Computed bulk modulus, mean nearest-neighbour distance and elastic constant C33 for crystals that contain hydrogen

Below are the bulk modulus, mean nearest-neighbour distance and elastic constant C33 of 10 crystals that contain hydrogen. All values come from calculations with PBEsol in GPAW.

| crystal | structure | bulk modulus (GPa) | mean nearest-neighbour distance (Å) | C33 (GPa) |
|---|---|---|---|---|
| TiH2 | I4/mmm | 153.5 | 1.895 | 172.39 |
| SrGaGeH | P3m1 | 52.3 | 2.135 | 63.22 |
| YH2F | P4/mmm | 47.5 | 2.123 | 227.69 |
| Sr2H2BrCl | P4mm | 40.6 | 2.676 | 47.43 |
| H4NF | P6_3mc | 36.0 | 1.150 | 46.20 |
| NaLiH2 | P4/mmm | 30.0 | 2.224 | 63.82 |
| Na2PtH4 | I4/mmm | 25.5 | 1.885 | 49.20 |
| KNaH2 | P4/mmm | 18.6 | 2.620 | 39.39 |
| K2PtH4 | I4/mmm | 18.0 | 1.977 | 36.66 |
| CsNaH2 | R-3m | 14.7 | 2.682 | 35.89 |

At 153.5 GPa, the bulk modulus of TiH2 is the highest in the set. That of CsNaH2, 14.7 GPa, is the lowest. Taken over the whole table, a higher bulk modulus is mostly found together with a higher elastic constant C33.

An exception is NaLiH2 against Sr2H2BrCl: NaLiH2 has the higher elastic constant C33 of the two (63.82 GPa against 47.43 GPa), yet its bulk modulus of 30.0 GPa is lower than that of Sr2H2BrCl (40.6 GPa). A further case runs counter to this pattern. Of the two, Na2PtH4 has the higher elastic constant C33 (49.20 GPa, against 46.20 GPa for H4NF), and still its bulk modulus is lower, with 25.5 GPa compared with 36.0 GPa. The 4 crystals that contain sodium have a mean bulk modulus of 22.2 GPa, the others one of 58.0 GPa.